Calculated values of density and volume per atom for 13 crystals of three elements follow. All runs used PET-OMAD-S in UPET 0.3.1.

| crystal | density (g/cm³) | volume per atom (Å³) |
|---|---|---|
| BaGa2Au3 (P-3m1) | 11.06 | 21.71 |
| TiWC2 (R-3m) | 10.59 | 10.03 |
| AlCu2Ag2 (R3m) | 8.51 | 14.43 |
| TiAlRu2 (P4/mmm) | 8.45 | 13.61 |
| PtSnSe4 (P2/m) | 7.38 | 23.62 |
| La2TeS (P4/mmm) | 6.24 | 29.11 |
| ZrTi3N4 (C2/m) | 6.07 | 9.95 |
| Cd5Se2S3 (R3m) | 5.20 | 26.05 |
| Ga2Ge2O7 (C2/c) | 4.95 | 12.11 |
| Si2GeSn2 (Imm2) | 4.71 | 25.83 |
| MgCd2S3 (Pmn2_1) | 3.99 | 23.97 |
| Si8GeSn (P1) | 3.22 | 21.42 |
| AlB2N3 (Cm) | 2.90 | 8.65 |

The volume per atom does not follow the density in any clear way here. For mass in u and volume per atom in Å³, density in g/cm³ is 1.6605 times the mean atomic mass divided by the volume per atom. La2TeS has the largest volume per atom in the table (29.11 Å³), and AlB2N3 has the smallest (8.65 Å³).